### Calculated density of states near the Fermi level and work function of films that contain platinum

Listed below are 6 films that contain platinum together with their density of states near the Fermi level and work function. These quantities were computed at the WC level, and Quantum ESPRESSO 7.5 was used for all calculations. All calculations were performed on geometries previously relaxed with PBE.

```
crystal             crystal structure                     film  DOS within 0.2 eV of the Fermi level (states/eV per atom)  work function (eV)
LaPtGe(110)                    I4_1md                    4.6 Å                                                      0.576               3.112
TiPtSi2(100)                   Pmn2_1                    7.1 Å                                                      0.618               3.848
AlPt(001)                       P2_13                    9.8 Å                                                      0.297               4.587
PtTe2(10-10)                CdI2 type                   10.5 Å                                                      0.446               4.874
Ni2Pd2PtSi2Ge(010)                  –  12 Å, Pt at the surface                                                      0.501               5.039
NiPtRu2(110)                     P4mm                    3.8 Å                                                      1.554               5.276
```

Among the crystals considered, NiPtRu2(110) has the largest work function, at 5.276 eV, while the smallest work function, 3.112 eV, is obtained for LaPtGe(110). No clear relation between the work function and the density of states near the Fermi level is apparent in this table.